We calculated the volume per atom and density of 10 crystals that contain osmium. The method was SevenNet-l3i5. The calculations ran in SevenNet. The mean atomic mass was not calculated. It is taken from the formula.

| crystal | volume per atom (Å³) | mean atomic mass (u) | density (g/cm³) |
|---|---|---|---|
| K2OsBrF5 (I4mm) | 20.4 | 49.26 | 4.0 |
| Li2NbOsS6 (R-3) | 17.9 | 48.94 | 4.6 |
| MgOsP2 (R3m) | 20.7 | 69.12 | 5.5 |
| CaOsO3 (I4/mcm) | 11.9 | 55.66 | 7.8 |
| Os2P2NCl (Pc) | 14.5 | 81.98 | 9.4 |
| Al2Os (I4/mmm) | 14.1 | 81.40 | 9.6 |
| CoOsSb4 (P2/m) | 21.1 | 122.70 | 9.6 |
| OsSbS (P2_1/c) | 19.0 | 114.68 | 10.0 |
| Ni2OsSi (Heusler) | 12.2 | 83.93 | 11.4 |
| IrOsGe (P4/nmm) | 15.4 | 151.69 | 16.4 |

The highest density in the table belongs to IrOsGe, at 16.4 g/cm³. The lowest belongs to K2OsBrF5, at 4.0 g/cm³. Crystals with a higher density mostly have a higher mean atomic mass as well.

Not every pair follows the trend. For Ni2OsSi, the density is 11.4 g/cm³ and the mean atomic mass is 83.93 u. For CoOsSb4, they are 9.6 g/cm³ and 122.70 u. So Ni2OsSi has the higher density but the lower mean atomic mass. The lower density of CoOsSb4 comes from the room its atoms take up. Each atom has 21.1 Å³, against 12.2 Å³ in Ni2OsSi. This outweighs the larger mean atomic mass of CoOsSb4.